We calculated the density of states near the Fermi level and Poisson's ratio of 8 crystals with the rock-salt structure at the AM05 level with VASP. The values are listed in the table below.

```
crystal  DOS within 0.2 eV of the Fermi level (states/eV per atom)  Poisson's ratio
ScN                                                           0.03             0.19
HfC                                                           0.14             0.20
TiN                                                           0.40             0.23
ZrN                                                           0.33             0.25
TiP                                                           0.62             0.25
TiAs                                                          0.75             0.27
LaO                                                           0.49             0.28
LaS                                                           0.55             0.29
```

In most cases, a crystal whose Poisson's ratio is higher also has a density of states near the Fermi level that is higher. The trend does not hold for LaO and TiP. The Poisson's ratio is higher for LaO (0.28) than for TiP (0.25), but the density of states near the Fermi level of LaO, 0.49 states/eV per atom, is lower than the 0.62 states/eV per atom of TiP. Replacing one element by the one below it in the same group raises the density of states near the Fermi level at every step: TiN 0.40 states/eV per atom, TiP 0.62 states/eV per atom, TiAs 0.75 states/eV per atom.